Surface energy and mean nearest-neighbour distance of films with (110) faces

The table below lists the surface energy and mean nearest-neighbour distance of 10 films with (110) faces, calculated with PET-MAD-S 1.6 in UPET 0.3.1.

| crystal | crystal structure | film | surface energy (J/m²) | mean nearest-neighbour distance (Å) |
|---|---|---|---|---|
| CaTe(110) | rock salt | 6.7 Å | 0.750 | 3.1336 |
| Pb2SeS(110) | P4/mmm | 9.0 Å | 0.308 | 2.9407 |
| CsYHgSe3(110) | Cmcm | 4.1 Å | 0.450 | 2.7450 |
| Cu2AgPt(110) | Pmm2 | 4.4 Å | 1.373 | 2.5927 |
| Pt2SiGe(110) | Pmc2_1 | 9.3 Å | 1.080 | 2.4511 |
| CuCl(110) | zinc blende | 5.7 Å | 0.018 | 2.2496 |
| SiSe2(110) | I-42d | 6.3 Å | 0.544 | 2.1847 |
| ZrTi4N5(110) | I4/mmm | 6.4 Å | 1.288 | 2.0652 |
| Cs2SiF6(110) | Fm-3m | 9.4 Å | 0.212 | 2.0011 |
| V2Cd2O7(110) | C2/m | 11.1 Å | 0.543 | 1.7969 |

The mean nearest-neighbour distance is largest for CaTe(110) and smallest for V2Cd2O7(110), at 3.1336 Å and 1.7969 Å respectively. Within this set, the mean nearest-neighbour distance does not follow the surface energy in any clear way.